# Point defects in crystals that contain nitrogen: distance to the site's neighbours, density of states near the Fermi level and change in volume per atom

The following data cover 10 point defects in crystals that contain nitrogen. Their distance to the site's neighbours, density of states near the Fermi level and change in volume per atom were calculated with PBEsol, using Quantum ESPRESSO 7.5.

| crystal | crystal structure | defect | mean distance to neighbours (Å) | DOS within 0.4 eV of the Fermi level (states/eV per atom) | change in volume (%) |
|---|---|---|---|---|---|
| Zr5HfN6 | Pmmm | O-doped, cell of 24 atoms | 2.34 | 0.32 | 0.08 |
| HfTiN2 | P4/mmm | 5% As | 2.41 | 0.41 | 3.77 |
| Ti2TaWN4 | P3m1 | O-doped, cell of 32 atoms | 2.19 | 0.39 | 0.19 |
| Nb4CN2 | I-4m2 | P-doped, cell of 35 atoms | 2.36 | 0.47 | 2.59 |
| MoN | P6_3/mmc | Ag-doped, cell of 32 atoms | 2.30 | 0.43 | 1.43 |
| TaMoN2 | P-3m1 | S-doped, cell of 36 atoms | 2.33 | 0.40 | 2.43 |
| TaWN2 | Pmm2 | 25% F | 2.36 | 0.50 | 6.07 |
| Ti7C2N5 | C2/m | 20% P | 2.38 | 0.39 | 8.56 |
| Hf3NbN4 | Pm-3m | 25% Se | 2.93 | 0.46 | 42.77 |
| TaWMo2N4 | P3m1 | 25% B | 2.22 | 0.28 | 2.99 |

Of the crystals listed, Hf3NbN4 with 25% Se has the largest distance to the site's neighbours (2.93 Å) and O-doped Ti2TaWN4 the smallest distance to the site's neighbours (2.19 Å). Where the distance to the site's neighbours is larger, the change in volume per atom is generally larger too. The tendency does not hold for O-doped Zr5HfN6 and TaWMo2N4 with 25% B. Here the crystal with the larger distance to the site's neighbours, O-doped Zr5HfN6 (2.34 Å against 2.22 Å), has the smaller change in volume per atom (0.08 % against 2.99 %).